### Crystals that contain silicon and their calculated Young's modulus and transverse speed of sound

The following table reports calculated values of the Young's modulus and transverse speed of sound for 15 crystals that contain silicon, obtained at the MACE-MPA-0 level in MACE.

| crystal | Young's modulus (GPa) | transverse speed of sound (km/s) |
|---|---|---|
| Ni4Si3Ge (Pm) | 183.5 | 3.28 |
| MnCo2Si (Heusler) | 266.6 | 3.72 |
| MoSi2 (I4/mmm) | 424.0 | 5.30 |
| CoPd3Si8 (Pmmm) | 38.1 | 1.56 |
| TiSiO4 (P-42_1m) | 378.4 | 6.01 |
| ZrTa2NbSi3Ge (Pm) | 169.6 | 2.73 |
| Ti4Si3Ge (Fmmm) | 113.8 | 2.96 |
| Ti4Pt4SiGe3 (P-43m) | 153.4 | 2.45 |
| Zr2TiSi3O12 (P2) | 53.5 | 2.64 |
| SiGePb2O8 (Cmm2) | 202.6 | 3.20 |
| HfSi2GeO8 (Immm) | 351.5 | 4.72 |
| ZrSi4Ge2SnO16 (Cm) | 346.4 | 5.15 |
| Si5Ge4Sn3 (P31m) | 81.9 | 2.69 |
| HfCoNiSi2 (Cccm) | 223.0 | 3.17 |
| CoNiRuSi6 (I4mm) | 107.9 | 2.73 |

In most of these crystals a higher Young's modulus is matched by a higher transverse speed of sound, although this holds as a tendency rather than a rule. One departure from the trend concerns Ti4Pt4SiGe3 and Si5Ge4Sn3. Although the Young's modulus of Ti4Pt4SiGe3 is higher, at 153.4 GPa compared with 81.9 GPa, its transverse speed of sound is lower, 2.45 km/s against 2.69 km/s.

Likewise, HfCoNiSi2 has a higher Young's modulus than Ni4Si3Ge, with 223.0 GPa against 183.5 GPa, but its transverse speed of sound of 3.17 km/s is nonetheless lower than that of Ni4Si3Ge, which is 3.28 km/s. Those 5 crystals in the table that contain oxygen show a mean transverse speed of sound of 4.34 km/s, the rest one of 3.06 km/s. The transverse speed of sound spans the range from 1.56 km/s for CoPd3Si8 to 6.01 km/s for TiSiO4.